## Table of density of states near the Fermi level, mean nearest-neighbour distance and formation energy, crystals of space group P-3m1

Listed here are 12 crystals of space group P-3m1 together with their density of states near the Fermi level, mean nearest-neighbour distance and formation energy, each calculated with LDA in SIESTA 5.4.2.

```
crystal    DOS within 0.2 eV of the Fermi level (states/eV per atom)  mean nearest-neighbour distance (Å)  formation energy (eV/atom)
PtSnTe4                                                         0.46                               2.8439                     -0.2259
PdMoTe4                                                         0.63                               2.7054                     -0.0849
PdReTe4                                                         0.93                               2.6835                      0.1091
Zn2Ga2Se5                                                       0.24                               2.5469                     -0.4643
LiTi3Se6                                                        0.43                               2.5456                     -1.2690
Pt3Si2                                                          0.37                               2.4504                     -0.5206
Ir3Si2                                                          0.21                               2.3965                     -0.6299
Nb2CS2                                                          0.26                               2.3170                     -1.1401
VWN2                                                            0.47                               2.0794                     -1.3546
VMoN2                                                           0.45                               2.0714                     -1.4150
AlMoN2                                                          0.27                               2.0426                     -1.2990
CaLi2SiO4                                                       0.10                               1.9172                     -2.5550
```

There is a general tendency for the mean nearest-neighbour distance to be larger in crystals whose formation energy is higher. The tendency does not hold for PdReTe4 and PtSnTe4. Although the formation energy of PdReTe4 is higher (0.1091 eV/atom, compared with -0.2259 eV/atom), its mean nearest-neighbour distance of 2.6835 Å is smaller than the 2.8439 Å of PtSnTe4.

The comparison of Ir3Si2 with LiTi3Se6 gives one more exception. Ir3Si2 has the higher formation energy (-0.6299 eV/atom, against -1.2690 eV/atom for LiTi3Se6), while its mean nearest-neighbour distance of 2.3965 Å is nonetheless smaller than the 2.5456 Å found for LiTi3Se6. Of the crystals in the table, PdReTe4 has the highest formation energy (0.1091 eV/atom) and CaLi2SiO4 the lowest (-2.5550 eV/atom).